# Mean nearest-neighbour distance and work function for films that contain hafnium, as calculated

For 17 films that contain hafnium, the table gives the mean nearest-neighbour distance and work function. These are calculated values, obtained with PBEsol in Quantum ESPRESSO.

```
crystal          crystal structure                     film  mean nearest-neighbour distance (Å)  work function (eV)
HfNbCN(11-20)                P-6m2                    3.7 Å                               2.0431                2.94
Zr2HfCN2(10-10)              P-3m1                    5.6 Å                               2.0805                3.59
ZrHf2Ti2N5(010)               Imm2                    4.4 Å                               2.1347                2.86
Hf2TiN3(001)                  Immm                    4.7 Å                               2.1429                3.69
HfTiC(010)                    Cmmm                   11.5 Å                               2.1522                3.55
ZrHfNbN3(010)                 Imm2                    4.5 Å                               2.1894                2.85
Zr4HfN5(010)                  Immm                    9.1 Å                               2.1941                2.19
ZrHf4N5(010)                  Immm                    4.5 Å                               2.2064                2.90
Hf4CN(010)                    Cmmm                   15.1 Å                               2.2192                3.48
Hf3C2N(001)                 I4/mmm                   13.7 Å                               2.2207                3.29
HfTiV2S4(010)                    –  12 Å, Hf at the surface                               2.3555                3.64
Hf2TiNbSi4(100)                  –   7 Å, Nb at the surface                               2.4829                4.01
Hf2PtSi3(100)                    –  10 Å, Pt at the surface                               2.5074                4.92
HfPdSi(010)                   Pnma                    7.7 Å                               2.5221                4.43
HfAlPd(110)           half-Heusler                    6.5 Å                               2.5511                4.00
HfTa3(010)                    Cmmm                    4.7 Å                               2.7363                4.58
Zr3Hf(0001)               P6_3/mmc                   10.2 Å                               3.0082                4.34
```

- In most of the table, the mean nearest-neighbour distance grows with the work function, so that a larger work function tends to come with a larger mean nearest-neighbour distance.
- Zr2HfCN2(10-10) and Zr4HfN5(010) go against this. Although Zr2HfCN2(10-10) has the larger work function of the two (3.59 eV and 2.19 eV), its mean nearest-neighbour distance of 2.0805 Å is smaller than the 2.1941 Å of Zr4HfN5(010).
- Of all the crystals in the table, Zr3Hf(0001) has the largest mean nearest-neighbour distance, 3.0082 Å, and HfNbCN(11-20) the smallest, 2.0431 Å.